For 7 crystals of space group R-3m that contain sulfur, the maximum zone-centre phonon frequency without LO shift, minimum optical phonon frequency and band gap were calculated with WC using SIESTA 5.4.2, and the results are given in the following table.

```
crystal  max. phonon at Γ, no LO shift (cm⁻¹)  min. optical phonon at Γ (cm⁻¹)  band gap (eV)
RbLaS2                                 242.12                            71.63            2.4
KYS2                                   272.13                           110.76            2.1
YTlS2                                  270.60                            57.78            1.4
AgBiS2                                 255.66                            79.60            0.3
Pb2SO                                  284.64                            58.59            0.0
Hg2SeS                                 214.51                           −66.84            0.0
ZnSnS2                                 266.14                            48.22            0.0
```

The crystals YTlS2 and Pb2SO had nearly the same minimum optical phonon frequency (57.78 cm⁻¹ and 58.59 cm⁻¹) but clearly different values of band gap (1.4 eV and 0.0 eV). The table showed a tendency for the band gap to be larger in crystals where the minimum optical phonon frequency was higher. This tendency did not hold for KYS2 and RbLaS2. Although KYS2 had the higher minimum optical phonon frequency (110.76 cm⁻¹ against 71.63 cm⁻¹), its band gap of 2.1 eV was smaller than the 2.4 eV of RbLaS2.

Calculations at the WC level usually yield smaller band gaps than experiment. A negative number in this table denoted an imaginary phonon frequency. Its presence indicated that the crystal was not stable in the structure considered.